Table: density, band gap and mean nearest-neighbour distance for crystals that contain lead

Below are the density, band gap and mean nearest-neighbour distance of 7 crystals that contain lead. None of these numbers comes from experiment. They were all calculated in VASP at the revTPSS level.

```
crystal    structure  density (g/cm³)  band gap (eV)  mean nearest-neighbour distance (Å)
GeSnPb2        P-4m2             7.11           0.00                                2.815
Ba2ZrPbO6      Fm-3m             7.17           2.28                                2.282
CdPbSeS          R3m             7.31           0.77                                2.838
PbZrO3          P4mm             7.85           2.18                                2.149
BaSn2PbO6       Amm2             7.93           1.34                                2.187
Pb3Te2Se       P-3m1             8.18           0.66                                3.163
PtPb4           Ccce            12.68           0.00                                2.859
```

Now compare mean nearest-neighbour distance and band gap. Crystals with a larger mean nearest-neighbour distance mostly have a smaller band gap. This is a tendency, not a strict rule. Not every pair follows the trend. For Pb3Te2Se the mean nearest-neighbour distance is 3.163 Å and the band gap is 0.66 eV. For GeSnPb2 they are 2.815 Å and 0.00 eV. So Pb3Te2Se has the larger mean nearest-neighbour distance, but its band gap is larger. In this set, Pb3Te2Se has the largest mean nearest-neighbour distance: 3.163 Å. PbZrO3 lies at the other end, with 2.149 Å. Calculations of this kind do not tell us whether all of these crystals can be made. Some exist only on paper.